Gap between filled and empty levels and defect formation energy of point defects in crystals that contain oxygen

What we had here were 12 point defects in crystals that contain oxygen, and for each of them we calculated the gap between filled and empty levels and defect formation energy with r2SCAN, using VASP 6.6.1.

| crystal | crystal structure | defect | gap between filled and empty levels (eV) | defect formation energy (eV) |
|---|---|---|---|---|
| MgZnSnO4 | Imma | Zn-on-Mg antisite, cell of 28 atoms | 1.982 | 2.6 |
| Cu2O | Pn-3m | H interstitial, cell of 25 atoms | 0.000 | 1.2 |
| MgZn5O6 | Cm | O vacancy (site 6 of 6), cell of 35 atoms | 2.155 | 4.7 |
| Cd4SiGeO8 | P2/m | O vacancy (next to 1 Si), cell of 27 atoms | 0.191 | 4.3 |
| LaGaSe2O | Pca2_1 | Li interstitial, cell of 41 atoms | 0.000 | -0.3 |
| SiO2 | C2/c | O vacancy (site 5 of 5), cell of 23 atoms | 6.204 | 5.9 |
| MgCdSn2O6 | R3 | Cu interstitial, cell of 41 atoms | 0.000 | 3.7 |
| MgCr2O4 | spinel | Mg vacancy, cell of 27 atoms | 0.000 | 6.6 |
| GeO2 | I-42d | He interstitial, cell of 25 atoms | 4.528 | 0.3 |
| InGaZnO4 | Imma | O vacancy (next to 2 Ga, 1 In and 1 Zn), cell of 27 atoms | 1.817 | 4.7 |
| NaNO2 | Imm2 | Na vacancy, cell of 31 atoms | 0.090 | 4.6 |
| MnHO2 | P2_1/c | H vacancy, cell of 31 atoms | 0.199 | 1.6 |

Knowing the defect formation energy of a crystal in this set told us little about its gap between filled and empty levels. The defect energies were for neutral defects, with atoms exchanged with the pure elements.